# Band gaps of crystals with the wurtzite structure

For 10 crystals with the wurtzite structure we calculated the band gaps with LDA, using Quantum ESPRESSO. The results are collected in the table below. The crystal structures used in these calculations had previously been relaxed with PBEsol. Mean atomic masses were computed from the chemical formulae and do not depend on the calculations.

```
crystal  band gap (eV)  mean atomic mass (u)
LiBr              4.63                 43.42
SiC               2.17                 20.05
ZnS               2.02                 48.72
GaP               1.21                 50.35
ZnSe              1.13                 72.18
CdS               0.91                 72.23
ZnO               0.74                 40.69
CuBr              0.39                 71.72
InAs              0.00                 94.87
GaSb              0.00                 95.74
```

In the series ZnO 0.74 eV, ZnS 2.02 eV, ZnSe 1.13 eV, in which a single element is replaced by the next one down its group, the band gap does not change monotonically. Crystals with a higher mean atomic mass generally have a smaller band gap. This tendency is not without exceptions. GaP has a higher mean atomic mass than ZnO (50.35 u against 40.69 u), yet its band gap is larger (1.21 eV against 0.74 eV). The same holds for CdS relative to CuBr. Although the mean atomic mass of CdS (72.23 u) is higher than that of CuBr (71.72 u), the band gap of CdS (0.91 eV) is larger than that of CuBr (0.39 eV).